### Calculated elastic constant C44 and density of crystals of three elements

Below are the elastic constant C44 and density of 15 crystals of three elements. None of these numbers comes from experiment. They were all calculated in UPET at the PET-MAD-S 1.6 level.

```
crystal,structure,C44 (GPa),density (g/cm³)
MgCuSe2,P3m1,12.08,4.378
NaLi4F5,R-3m,44.48,2.739
MgTiB4,P6/mmm,104.69,3.582
GaInTe2,P4/mmm,17.80,6.558
InCuTe2,R-3m,26.63,7.263
Ta2SeS,P-6m2,116.73,12.096
GeSn3C2,P3m1,40.30,6.396
ZnCdSe2,P-4m2,29.21,5.439
CdSnBi2,I-42d,19.61,7.055
Sc3InN4,Pm-3m,156.01,5.444
Al7Sb6As,R3m,25.12,4.129
Zn3CdSe4,P3m1,20.14,5.358
ZrSi5N8,I-4,126.99,3.881
HfTiN2,P-3m1,184.07,9.966
LiNbP2,R-3m,31.10,3.944
```

In this set, Ta2SeS has the highest density: 12.096 g/cm³. NaLi4F5 lies at the other end, with 2.739 g/cm³. Now compare elastic constant C44 and density. In this table there is no clear relation between them.